The following table holds results for 11 crystals of space group R-3 that contain oxygen, namely their maximum atomic spin moment and band gap. These were computed with HSE06 in the unnamed code. Before these calculations, the structures had been relaxed with a different method, PBE.

| crystal | max. spin moment of an atom (μB) | band gap (eV) |
|---|---|---|
| MnSnO3 | 4.2 | 2.1 |
| TiMnO3 | 4.1 | 3.1 |
| La2AlFeO6 | 4.1 | 3.7 |
| VMnB2O6 | 4.0 | 0.0 |
| CrFeO3 | 3.9 | 2.5 |
| MgMnO3 | 2.7 | 3.8 |
| HfCoO3 | 2.6 | 4.2 |
| MnNiO3 | 2.6 | 3.1 |
| HfNiO3 | 1.7 | 5.0 |
| IrMo3O8 | 1.1 | 0.0 |
| CuSnO3 | 0.7 | 0.0 |

For these crystals, the maximum atomic spin moment does not follow the band gap in any clear way. The maximum atomic spin moment ranges from 0.7 μB for CuSnO3 to 4.2 μB for MnSnO3.